For 7 films that contain carbon, the ionisation energy, electron affinity and minimum direct gap were calculated with PBEsol. The calculations were performed with SIESTA, and the results are collected in the table. The crystal structures were relaxed beforehand with r2SCAN.

| crystal | crystal structure | film | ionisation energy (eV) | electron affinity (eV) | minimum direct gap (eV) |
|---|---|---|---|---|---|
| LaBC(100) | I4mm | 9.9 Å | 2.11 | 1.704 | 0.801 |
| BaMgC2O6(11-20) | R-3m | 5.0 Å | 6.10 | 1.962 | 4.144 |
| SnC(110) | zinc blende | 8.9 Å, H-capped | 4.47 | 2.728 | 1.919 |
| Al2CO(11-20) | P-6m2 | 6.9 Å | 5.21 | 2.840 | 2.594 |
| SiC(110) | zinc blende | 12.3 Å, H-capped | 5.06 | 3.363 | 1.708 |
| CO2(100) | P4_12_12 | 6.0 Å | 8.27 | 3.622 | 4.799 |
| Si3C(11-20) | P3m1 | 6.7 Å | 4.60 | 4.421 | 0.536 |

The ionisation energy ranges from 2.11 eV for LaBC(100) to 8.27 eV for CO2(100). Where the ionisation energy is higher, the minimum direct gap is mostly larger too. This trend is not followed by SiC(110) and SnC(110). For SiC(110), the ionisation energy is 5.06 eV and the minimum direct gap is 1.708 eV, while for SnC(110) they are 4.47 eV and 1.919 eV. Thus the ionisation energy of SiC(110) is higher, but its minimum direct gap is smaller. When the crystals are divided according to whether they contain oxygen, the mean ionisation energy is 6.53 eV for the 3 that do and 4.06 eV for those that do not.